### Calculated density of states near the Fermi level and formation energy for crystals that contain indium

The table below lists 8 crystals that contain indium with their density of states near the Fermi level and formation energy, all calculated with PBEsol in VASP 6.6.1.

| crystal | structure | DOS within 0.2 eV of the Fermi level (states/eV per atom) | formation energy (eV/atom) |
|---|---|---|---|
| MnAlIn | Fmmm | 0.61 | 0.0089 |
| InAu5 | R32 | 0.30 | -0.0952 |
| Na3InO2 | Pmmm | 0.23 | -0.9484 |
| In3Ni4Si3 | Pm | 0.44 | -0.2550 |
| Ga2In2SbN3 | Pm | 0.13 | -0.0562 |
| Al2In2As3P | R3m | 0.45 | -0.3051 |
| Ga2InC2 | I4/mmm | 0.43 | 0.9499 |
| SrInH3 | cubic perovskite | 0.33 | 0.0019 |

For the formation energy, the two extremes are Ga2InC2, at 0.9499 eV/atom, and Na3InO2, at -0.9484 eV/atom. In this table, the formation energy and the density of states near the Fermi level show no clear relation to each other.